Crystals of space group P1: net spin moments per atom

We calculated the net spin moments per atom of 8 crystals of space group P1. The method was r2SCAN. The program was VASP. The results are collected in the table below. The structures used here were not relaxed with the same method. They were relaxed beforehand with PBE+U. One column is different from the others. The mean atomic mass comes from the formula, not from the calculations. Not every crystal here has been made. Some exist only on paper, and calculations of this kind cannot tell us which ones can be.

```
crystal      mean atomic mass (u)  net moment per atom (μB)
BaV4Mn3O12                     35                      0.95
Cs4SrCo3F12                    51                      0.15
V2RhSbO6                       42                      0.00
CdNi5O8                        38                      0.14
V2InSbO6                       43                      0.00
BaCa2V6O15                     32                      0.00
Ba6TiV5O18                     47                      0.17
CdNi3O4                        44                      0.06
```

Let us compare averages. The 3 crystals that contain barium have a mean net spin moment per atom of 0.37 μB. The rest have a mean net spin moment per atom of 0.07 μB. Sorting the crystals by mean atomic mass does not sort them by net spin moment per atom. No clear link between the two appears here.